# Point defects in crystals that contain aluminium: density of states near the Fermi level and maximum shift of a host atom

Below you'll find 14 point defects in crystals that contain aluminium with their density of states near the Fermi level and maximum shift of a host atom. These are calculated values. The method was PBEsol, run in Quantum ESPRESSO.

| crystal | crystal structure | defect | DOS within 0.4 eV of the Fermi level (states/eV per atom) | max. shift of a host atom (Å) |
|---|---|---|---|---|
| TiNb2Al9 | C2/m | Al vacancy (site 2 of 5), cell of 35 atoms | 0.4 | 0.172 |
| AlCo | R-3m | Al vacancy, cell of 31 atoms | 0.9 | 0.135 |
| TiNb2AlC2 | P3m1 | Al-on-Ti antisite (6-fold site), cell of 48 atoms | 0.3 | 0.015 |
| Zr4Al2CN | P-3m1 | C-on-N antisite, cell of 32 atoms | 0.4 | 0.024 |
| Zr2AlC | P6_3/mmc | Zr vacancy, cell of 31 atoms | 0.5 | 0.154 |
| Ti3Al5 | Pmmm | Al vacancy (site 3 of 4), cell of 31 atoms | 0.7 | 0.075 |
| Al3CoCu2 | P4/mmm | Cu vacancy, cell of 23 atoms | 0.3 | 0.084 |
| TiNbAlC | P-3m1 | Ti vacancy, cell of 31 atoms | 0.6 | 0.079 |
| TiAlNi2 | Heusler | Al-on-Ni antisite, cell of 32 atoms | 0.7 | 0.083 |
| Al6PN5 | P3m1 | N vacancy (site 2 of 5), cell of 35 atoms | 0.2 | 0.134 |
| Al2FeB6 | C2/m | B-on-Al antisite, cell of 27 atoms | 0.3 | 0.136 |
| NbAlWC | P6_3mc | Al-on-W antisite, cell of 32 atoms | 0.4 | 0.034 |
| SrAl2 | cubic Laves | Al interstitial, cell of 25 atoms | 0.4 | 0.636 |
| LiAl | R-3m | Li-on-Al antisite, +2% biaxial strain in the (111) plane, cell of 32 atoms | 0.2 | 0.080 |

In this set, the maximum shift of a host atom doesn't follow the density of states near the Fermi level in any clear direction. The maximum shift of a host atom ranges from 0.015 Å for the Al-on-Ti antisite in TiNb2AlC2 to 0.636 Å for the Al interstitial in SrAl2.